Calculated distance to the site's neighbours, density of states near the Fermi level and change in volume per atom of point defects in crystals that contain zirconium

For each of 7 point defects in crystals that contain zirconium, the distance to the site's neighbours, density of states near the Fermi level and change in volume per atom were calculated with PBEsol using VASP and are given in the table below.

| crystal | crystal structure | defect | mean distance to neighbours (Å) | DOS within 0.4 eV of the Fermi level (states/eV per atom) | change in volume (%) |
|---|---|---|---|---|---|
| ZrV2 | cubic Laves | Nb-doped, cell of 24 atoms | 2.998 | 1.615 | −0.983 |
| Zr2Cu | I4/mmm | Zn-doped, cell of 27 atoms | 2.960 | 0.730 | 0.569 |
| Zr2TiPdSi4 | Pm | 12.5% Ge | 2.819 | 0.437 | 1.048 |
| ZrZn2Al | P4/mmm | 25% Cd | 2.894 | 0.413 | 2.078 |
| Zr2CoNiSi4 | Pm | 12.5% Hf | 2.978 | 0.405 | −0.076 |
| ZrWC2 | R-3m | Hf-doped, cell of 28 atoms | 2.279 | 0.293 | −0.281 |
| Zr3MoC4 | R-3m | 6.25% B | 2.307 | 0.269 | 0.533 |

The density of states near the Fermi level and the distance to the site's neighbours tend to rise together. Where the density of states near the Fermi level is higher, the distance to the site's neighbours is mostly larger. One exception is Zr2TiPdSi4 with 12.5% Ge against Zr2CoNiSi4 with 12.5% Hf: Zr2TiPdSi4 with 12.5% Ge has the higher density of states near the Fermi level (0.437 states/eV per atom against 0.405 states/eV per atom), yet its distance to the site's neighbours is smaller (2.819 Å against 2.978 Å).